# A survey of point defects in crystals that contain silicon by calculated maximum shift of a host atom, maximum gap near the Fermi level and defect formation energy

Calculations with r2SCAN in VASP supply the maximum shift of a host atom, maximum gap near the Fermi level and defect formation energy of the 15 point defects in crystals that contain silicon gathered in the following table.

```
crystal	crystal structure	defect	max. shift of a host atom (Å)	max. gap near the Fermi level (eV)	defect formation energy (eV)
Ge2SiN4	I-42d	Si-on-Ge antisite, cell of 28 atoms	0.095	3.1	-2.5
Si4Ge3	Cm	Si-on-Ge antisite (site 1 of 6), cell of 28 atoms	0.039	0.7	0.0
Si5Ge3	Amm2	H interstitial, cell of 33 atoms	0.467	0.4	1.6
SiGe3O8	C2	Ge interstitial, cell of 25 atoms	1.625	3.0	2.0
Si4SnC5	Cm	C vacancy (site 3 of 5), cell of 29 atoms	0.200	1.0	2.1
Si3Ge3N8	R-3m	Ge-on-Si antisite (4-fold site), cell of 28 atoms	0.079	2.4	2.1
GeSiC2	P-4m2	C vacancy (next to 4 Ge), cell of 31 atoms	0.027	1.1	2.8
SiGe4SnN8	C2/m	N vacancy (next to 3 Ge and 1 Si), cell of 27 atoms	0.246	0.3	3.0
SiC	P6_3mc	Si-on-C antisite (site 2 of 2), cell of 32 atoms	0.304	0.9	4.6
Si3GeO8	Cmmm	O interstitial, cell of 25 atoms	0.682	4.7	4.8
SiGe2SnO8	Cmmm	O vacancy (next to 1 Ge, 1 Si and 1 Sn), cell of 23 atoms	0.468	2.2	4.9
Hf2SiSnO8	Cmm2	O vacancy (site 2 of 4), cell of 23 atoms	0.629	3.0	5.2
Al2SiO5	Pnma	Si-on-Al antisite (6-fold site), cell of 32 atoms	0.087	5.6	5.8
Hf2Si3C5	P3m1	Hf vacancy (site 1 of 2), cell of 29 atoms	0.166	1.1	8.3
TiSiO4	F-43m	Si vacancy, cell of 23 atoms	0.056	3.6	17.7
```

Judging from this table, the maximum shift of a host atom says little about the maximum gap near the Fermi level. The energies listed are for neutral defects, with atoms exchanged with the pure elements.